The values in the following table, the electron affinity and minimum direct gap of 9 films with (100) faces that contain oxygen, were obtained from HSE06 calculations in VASP 6.6.1. All structures had been relaxed with PBE before the properties were calculated with a different method.

```
crystal,crystal structure,film,electron affinity (eV),minimum direct gap (eV)
PbSbBrO2(100),I4mm,5.9 Å,4.0,2.10
Bi2SeO2(100),I4/mmm,3.9 Å,3.3,2.27
TiSiO4(100),Cmmm,12.6 Å,5.8,2.87
SnO2(100),rutile,12.1 Å,6.4,2.87
NbCuO3(100),C2/m,5.1 Å,3.8,3.10
Ga3InO6(100),–,"12 Å, In at the surface",4.2,3.56
Zr2Ti2SeO7(100),–,"8 Å, Se at the surface",4.0,3.83
CaTa2O6(100),P4_2/mnm,9.8 Å,4.3,4.39
ScGaO3(100),C2/m,12.7 Å,2.5,5.14
```

Knowing the minimum direct gap of one of these crystals tells us little about its electron affinity.